## Calculated shear modulus, density and bulk modulus of crystals that contain palladium

Below are calculated values for 14 crystals that contain palladium. The table gives the shear modulus, density and bulk modulus, computed with MACE-MPA-0 in MACE.

```
crystal,structure,shear modulus (GPa),density (g/cm³),bulk modulus (GPa)
Cr2Pd3Pt3,Fmmm,90.48,13.88,201.60
Fe2PdPt,Pmmm,80.54,12.19,187.03
Co10AgPd3,Pm,84.05,9.58,175.33
PdIrSi2,P2_1/m,77.79,9.99,165.16
CoPdPt2Si2Ge2,I4mm,49.33,10.83,164.27
Co2PdPtSi2Ge2,Pm,67.17,9.15,160.88
Fe3Pd5,Pm,54.87,10.05,152.24
PdPtSiGe,P2_1,50.46,10.59,144.17
Ni2Pd4Ge2Sn,Pm,39.32,9.86,142.73
Fe3Pd,Cu3Au type,39.59,8.75,139.09
Pd2PtIrGe4,Pm,48.31,11.27,137.39
Pd4Si3Ge,R3,16.54,8.30,117.20
CoPdGe2,P2_1,35.56,9.09,95.62
Ni2PdSn4,P1,38.84,8.58,94.75
```

Of all crystals in the table, Cr2Pd3Pt3 has the highest density and Pd4Si3Ge the lowest. In general, a higher bulk modulus goes with a higher density. Co10AgPd3 and Pd2PtIrGe4 go against this. Co10AgPd3 has a higher bulk modulus (175.33 GPa against 137.39 GPa), yet its density is lower (9.58 g/cm³ against 11.27 g/cm³). Fe3Pd and Pd2PtIrGe4 have nearly the same bulk modulus, 139.09 GPa and 137.39 GPa. Their densities differ clearly, with 8.75 g/cm³ against 11.27 g/cm³. Calculations of this kind do not tell us whether each crystal can be made. Some of them exist only on paper.